Formation energy and density of states near the Fermi level of crystals that contain germanium

Here we compare 19 crystals that contain germanium by their formation energy and density of states near the Fermi level. All values come from calculations with PBE in GPAW.

| crystal | formation energy (eV/atom) | DOS within 0.2 eV of the Fermi level (states/eV per atom) |
|---|---|---|
| CoPtSiGe (Pm) | -0.44 | 0.2 |
| NiPtSiGe (P4mm) | -0.35 | 0.3 |
| LiSiGe (R3m) | -0.06 | 0.3 |
| Ge3Sn (P2/m) | 0.06 | 0.1 |
| NaLiGe2 (Imm2) | 0.06 | 0.1 |
| Pd6SiGe2 (P-6) | -0.57 | 0.2 |
| Ge3C (P-6m2) | 0.58 | 0.3 |
| Nb2GeSn (P3m1) | 0.27 | 1.0 |
| SrSc2HfGe2 (I4mm) | -0.39 | 1.2 |
| Ge2Pb5C (Pm) | 0.48 | 0.4 |
| Au4Si3Ge3 (P-6m2) | 0.14 | 0.4 |
| TiNbGe4 (F222) | -0.39 | 0.4 |
| Ni3PdSi3Ge (Pm) | -0.44 | 0.3 |
| YTlGe (Cmcm) | -0.40 | 0.5 |
| GeSn2Pb (R3m) | 0.11 | 0.2 |
| Zr3Ag4Ge2 (P-62m) | -0.34 | 0.5 |
| Ta3SiGe4 (P-43m) | 0.88 | 0.7 |
| Zr3NbSi2Ge2 (Pm) | -0.75 | 0.4 |
| Si4Ge3SnC2 (Cm) | 0.29 | 0.1 |

- Of all entries, Ta3SiGe4 has the highest formation energy, at 0.88 eV/atom, and Zr3NbSi2Ge2 the lowest formation energy, at -0.75 eV/atom.
- Across the table, the formation energy and the density of states near the Fermi level vary without any evident connection.
- If we average over the 3 crystals that contain carbon, we obtain a formation energy of 0.45 eV/atom. The remaining crystals give -0.16 eV/atom.